Crystals of space group C2/m: mean nearest-neighbour distance and density

Using PBE in SIESTA 5.4.2, the mean nearest-neighbour distance and density were calculated for 9 crystals of space group C2/m, and the results are tabulated below. The mean atomic mass is not a calculated result but follows from the formula.

```
crystal   mean nearest-neighbour distance (Å)  mean atomic mass (u)  density (g/cm³)
Si3GeO8                                 1.797                 23.74            4.614
BaAl2Ga2                                2.842                 66.15            4.670
MgZnO2                                  2.137                 30.42            5.075
Ga4Ge3                                  2.765                 70.97            5.733
Ni5Se8                                  2.435                 71.17            6.476
TiNbVN3                                 2.086                 38.96            6.584
Zr4CN3                                  2.304                 52.37            6.987
Au2P3                                   2.289                 97.37            8.231
Pt3Ge                                   2.540                164.47           17.312
```

Of all the entries, Pt3Ge has the highest density, at 17.312 g/cm³. The lowest density, 4.614 g/cm³, is found for Si3GeO8. The mean atomic mass and the density broadly move together: crystals with a higher mean atomic mass generally have a higher density.

Compare BaAl2Ga2 with TiNbVN3: the mean atomic mass is 66.15 u against 38.96 u, so higher for BaAl2Ga2, while the density of BaAl2Ga2 is lower, 4.670 g/cm³ against 6.584 g/cm³. BaAl2Ga2 ends up less dense than TiNbVN3 even with its heavier atoms. The reason is the room they take up, 23.52 Å³ per atom against 9.83 Å³, since density is mean atomic mass over volume per atom.